For 8 sheets that contain bromine, the ionisation energy, electron affinity, mean nearest-neighbour distance and band gap were calculated with LDA in the unnamed code. The results are given below.

```
crystal  ionisation energy (eV)  electron affinity (eV)  mean nearest-neighbour distance (Å)  band gap (eV)
NiBr2                      5.67                    5.38                                2.463          0.291
MnBr2                      5.74                    4.89                                2.619          0.849
MgHgBr4                    6.96                    4.92                                2.670          2.038
PbIBr                      6.53                    4.30                                3.050          2.234
Pb4I7Br                    6.45                    4.08                                3.114          2.369
PbBr2                      7.05                    4.46                                2.990          2.586
MgCdBr4                    7.23                    3.82                                2.659          3.403
MgZnBr4                    7.22                    3.75                                2.586          3.473
```

The ionisation energy mostly increases along with the band gap, with some exceptions. The tendency does not hold for Pb4I7Br and MgHgBr4. Although Pb4I7Br has a larger band gap (2.369 eV against 2.038 eV), its ionisation energy is lower (6.45 eV against 6.96 eV).

Across the table, MgCdBr4 is at the top end of the ionisation energy range with 7.23 eV, and NiBr2 is at the bottom end with 5.67 eV. Splitting the table, the 3 crystals that contain magnesium give a mean ionisation energy of 7.14 eV and the others a mean of 6.29 eV.